**Calculated distance to the site's neighbours and change in volume per atom of magnesium-doped crystals**

We calculated the distance to the site's neighbours and change in volume per atom of 7 magnesium-doped crystals with EAM, using LAMMPS, and the results are listed below.

```
crystal  crystal structure                      defect  mean distance to neighbours (Å)  change in volume (%)
Ta                     bcc  Mg-doped, cell of 32 atoms                             2.93                  0.65
Al                  I4/mmm  Mg-doped, cell of 36 atoms                             2.92                  0.89
Ti                     hcp  Mg-doped, cell of 36 atoms                             2.98                  0.78
Au                     fcc  Mg-doped, cell of 27 atoms                             2.93                  0.56
TiTaMo2            Heusler  Mg-doped, cell of 32 atoms                             2.82                  0.66
Ag                     fcc  Mg-doped, cell of 27 atoms                             2.93                  0.91
TiTaMo6             P4/mmm  Mg-doped, cell of 32 atoms                             2.80                  0.76
```

Sorting by change in volume per atom does not bring any clear order into distance to the site's neighbours for this set.